### Notes on crystals with the half-Heusler structure that contain silicon: lattice parameter a, elastic constant C11, elastic constant C12 and minimum optical phonon frequency

We look at 11 crystals with the half-Heusler structure that contain silicon in this table. The lattice parameter a, elastic constant C11, elastic constant C12 and minimum optical phonon frequency were calculated with MACE-MPA-0, using MACE.

| crystal | a (Å) | C11 (GPa) | C12 (GPa) | min. optical phonon at Γ (cm⁻¹) |
|---|---|---|---|---|
| FeSiAs | 5.520 | 129.72 | 100 | 167 |
| HfWSi | 6.158 | 141.52 | 130 | 111 |
| LiTbSi | 6.261 | 114.03 | 45 | 182 |
| TaNiSi | 5.635 | 340.56 | 180 | 190 |
| NiIrSi | 5.560 | 160.10 | 201 | 126 |
| HfNiSi | 5.766 | 255.13 | 116 | 206 |
| RuWSi | 5.853 | 353.84 | 226 | 205 |
| TiMoSi | 5.915 | 140.30 | 127 | 180 |
| VNiSi | 5.481 | 228.79 | 137 | 195 |
| PdSiAs | 5.985 | 117.71 | 89 | 124 |
| AuSiAs | 6.231 | 97.00 | 85 | 86 |

Of all crystals here, HfNiSi has the highest minimum optical phonon frequency: 206 cm⁻¹. AuSiAs has the lowest minimum optical phonon frequency: 86 cm⁻¹. In most cases a higher elastic constant C11 goes with a higher minimum optical phonon frequency.

HfWSi and LiTbSi break the pattern. HfWSi has the higher elastic constant C11, at 141.52 GPa against 114.03 GPa. Its minimum optical phonon frequency, 111 cm⁻¹, is lower than the 182 cm⁻¹ of LiTbSi. Among the crystals that contain arsenic, 3 in all, the mean minimum optical phonon frequency is 126 cm⁻¹. Among the others it is 174 cm⁻¹. Compare HfWSi with TiMoSi. The elastic constant C11 is almost equal (141.52 GPa and 140.30 GPa). The minimum optical phonon frequency is not: 111 cm⁻¹ for HfWSi, 180 cm⁻¹ for TiMoSi.